Computed values of lattice parameter a and density of states near the Fermi level for crystals of space group F-43m

Listed in the table are the lattice parameter a and density of states near the Fermi level of 8 crystals of space group F-43m, computed with optB86b-vdW using the VASP code. The mean atomic mass in the table is not a calculated result. It follows directly from the chemical formula.

| crystal | mean atomic mass (u) | a (Å) | DOS within 0.2 eV of the Fermi level (states/eV per atom) |
|---|---|---|---|
| LiZnAuSn | 97 | 6.57 | 0.26 |
| Li2GaIr | 69 | 5.97 | 0.29 |
| Li2ZnIr | 68 | 5.97 | 0.32 |
| Li2InIr | 80 | 6.28 | 0.32 |
| LiMgAuPd | 84 | 6.34 | 0.33 |
| Li2CdIr | 80 | 6.29 | 0.35 |
| LiMgHgPd | 85 | 6.47 | 0.35 |
| YZrPt4 | 160 | 7.56 | 0.62 |

If you sort the table by mean atomic mass, you will find that a higher mean atomic mass generally means a larger lattice parameter a. If we separate out the 4 crystals that contain iridium, their lattice parameter a averages 6.13 Å, against 6.73 Å for the others.

Whether all of these crystals can be made is not something these calculations can answer. Some of them exist only on paper.